The table below lists the band gap, electron affinity and ionisation energy of 17 films with (010) faces, all calculated with PBE in SIESTA. The geometries used here come from an earlier relaxation with r2SCAN.

```
crystal          crystal structure             film  band gap (eV)  electron affinity (eV)  ionisation energy (eV)
HfSnO4(010)                 P2_1/c            9.6 Å            2.4                     5.2                     7.6
HfSiO4(010)                   Cmmm            6.6 Å            2.1                     5.1                     7.2
AlGaO3(010)                     Cc           11.2 Å            3.1                     3.9                     7.0
Cd2HgSeS2(010)                  Cm            6.2 Å            1.6                     4.1                     5.7
Al4GaSb4As(010)                 Cm            4.3 Å            1.6                     3.5                     5.0
IrAs2(010)                  P2_1/c            6.1 Å            0.5                     4.5                     5.0
InCuSeS(010)                    Cc            8.0 Å            0.9                     4.1                     5.0
SiSn(010)                     Imm2  3.7 Å, H-capped            1.8                     3.2                     5.0
Ba2TaBiO6(010)                C2/m            6.1 Å            3.1                     1.8                     4.9
AlGaIn4As6(010)                 Cm           12.6 Å            0.8                     3.9                     4.8
AlBN2(010)                      Cm            4.0 Å            1.0                     3.7                     4.7
Ca2PbO4(010)                  Pbam           14.6 Å            1.6                     3.1                     4.7
AlIn2SbAs2(010)               Imm2            4.3 Å            1.1                     3.5                     4.6
Sc2InN3(010)                  Immm            6.9 Å            1.2                     2.6                     3.8
YSc2In2N5(010)                Imm2            4.6 Å            1.1                     2.6                     3.7
BaSnS2(010)                 P2_1/c            6.2 Å            2.1                     1.5                     3.7
BaSe2(010)                    C2/c            7.2 Å            0.8                     2.7                     3.5
```

Crystals with a larger electron affinity tend to have a higher ionisation energy as well, though the trend is not strict. One pair that goes against the trend is AlIn2SbAs2(010) and Ba2TaBiO6(010). The electron affinity is 3.5 eV for AlIn2SbAs2(010) and 1.8 eV for Ba2TaBiO6(010), while the ionisation energy is 4.6 eV and 4.9 eV, so the ionisation energy of AlIn2SbAs2(010) is lower despite its larger electron affinity. A further case that does not fit is IrAs2(010) compared with AlGaO3(010): even with the larger electron affinity of the two, 4.5 eV against 3.9 eV, IrAs2(010) shows a lower ionisation energy of 5.0 eV, while AlGaO3(010) sits at 7.0 eV. Taking only the 3 crystals that contain barium, the average electron affinity is 2.0 eV, compared with 3.8 eV for those that do not. Looking at the electron affinity, the extremes are HfSnO4(010) at 5.2 eV and BaSnS2(010) at 1.5 eV.